So far I have finished 11 point defects in crystals that contain oxygen. The table shows their maximum gap near the Fermi level and maximum atomic spin moment, all calculated with PBE in SIESTA 5.4.2. Before these calculations, the structures had been relaxed with PBEsol.

```json
[
  {"crystal": "Li7BiO6", "crystal structure": "R3", "defect": "Cl-doped, cell of 28 atoms", "max. gap near the Fermi level (eV)": 2.094, "max. spin moment of an atom (μB)": 0.2},
  {"crystal": "Ta2O5", "crystal structure": "Cmmm", "defect": "10% N, +0.8% biaxial strain in the (001) plane", "max. gap near the Fermi level (eV)": 0.968, "max. spin moment of an atom (μB)": 0.6},
  {"crystal": "Sr5CdO6", "crystal structure": "Pmmm", "defect": "Sr vacancy (site 3 of 3), cell of 23 atoms", "max. gap near the Fermi level (eV)": 2.252, "max. spin moment of an atom (μB)": 0.3},
  {"crystal": "CrBO3", "crystal structure": "R-3c", "defect": "O interstitial, cell of 41 atoms", "max. gap near the Fermi level (eV)": 1.406, "max. spin moment of an atom (μB)": 2.8},
  {"crystal": "Ba4Nb2O9", "crystal structure": "P6_3/m", "defect": "K-doped, cell of 30 atoms", "max. gap near the Fermi level (eV)": 3.865, "max. spin moment of an atom (μB)": 0.1},
  {"crystal": "Li2TaNbO6", "crystal structure": "R3", "defect": "Pd-doped, cell of 40 atoms", "max. gap near the Fermi level (eV)": 0.846, "max. spin moment of an atom (μB)": 0.7},
  {"crystal": "Ba2CaWO6", "crystal structure": "I4/m", "defect": "Ca vacancy, cell of 39 atoms", "max. gap near the Fermi level (eV)": 3.062, "max. spin moment of an atom (μB)": 0.1},
  {"crystal": "Na3SbO3", "crystal structure": "I-43m", "defect": "Na vacancy, cell of 27 atoms", "max. gap near the Fermi level (eV)": 2.663, "max. spin moment of an atom (μB)": 0.1},
  {"crystal": "YScTa2O8", "crystal structure": "P2", "defect": "Y interstitial, cell of 25 atoms", "max. gap near the Fermi level (eV)": 1.909, "max. spin moment of an atom (μB)": 0.3},
  {"crystal": "LaBiO3", "crystal structure": "R3c", "defect": "Ge-doped, cell of 30 atoms", "max. gap near the Fermi level (eV)": 1.647, "max. spin moment of an atom (μB)": 0.3},
  {"crystal": "LiNbO3", "crystal structure": "R3c", "defect": "Li vacancy, cell of 39 atoms", "max. gap near the Fermi level (eV)": 3.176, "max. spin moment of an atom (μB)": 0.1}
]
```

I find the largest maximum gap near the Fermi level for K-doped Ba4Nb2O9, at 3.865 eV, and the smallest maximum gap near the Fermi level for Pd-doped Li2TaNbO6, at 0.846 eV. As far as I can see, the maximum atomic spin moment tends to run against the maximum gap near the Fermi level: where the maximum gap near the Fermi level is larger, the maximum atomic spin moment is usually smaller. The trend fails for the Sr vacancy in Sr5CdO6 and Cl-doped Li7BiO6. The Sr vacancy in Sr5CdO6 leads in maximum gap near the Fermi level, 2.252 eV to 2.094 eV, and yet its maximum atomic spin moment of 0.3 μB is larger than the 0.2 μB of Cl-doped Li7BiO6. Averaged over the 3 crystals that contain tantalum, the maximum gap near the Fermi level is 1.241 eV. For the rest it is 2.521 eV.